# Table of crystals of space group I4mm that contain nitrogen with computed mean nearest-neighbour distance and lattice parameter c

For 14 crystals of space group I4mm that contain nitrogen, we calculated mean nearest-neighbour distance and lattice parameter c with PBEsol as implemented in GPAW, and the results are collected below.

| crystal | mean nearest-neighbour distance (Å) | c (Å) |
|---|---|---|
| HfRuMoN3 | 2.03 | 13.11 |
| HfCrAlN3 | 2.03 | 12.69 |
| HfTiCrN3 | 2.04 | 12.82 |
| Ti2NbCN2 | 2.10 | 12.93 |
| ZrTi2CN2 | 2.10 | 13.20 |
| ZrHfCrN3 | 2.11 | 13.17 |
| TiTaNbN3 | 2.12 | 12.96 |
| HfTiNbN3 | 2.13 | 13.18 |
| Hf2VCN2 | 2.14 | 13.26 |
| TaNb2CN2 | 2.16 | 13.25 |
| ZrHfNbN3 | 2.20 | 13.48 |
| Hf2NbCN2 | 2.22 | 13.53 |
| YScInN3 | 2.25 | 13.99 |
| ZrHf2CN2 | 2.26 | 13.73 |

As a rule, crystals with a larger mean nearest-neighbour distance here also have a larger lattice parameter c, though not every pair follows it. The tendency does not hold for TiTaNbN3 compared with ZrTi2CN2. Although the mean nearest-neighbour distance of TiTaNbN3 is larger, at 2.12 Å against 2.10 Å, its lattice parameter c of 12.96 Å is smaller than the 13.20 Å of ZrTi2CN2. Whether all of these crystals can be made is not something these calculations show. A few of them exist only on paper.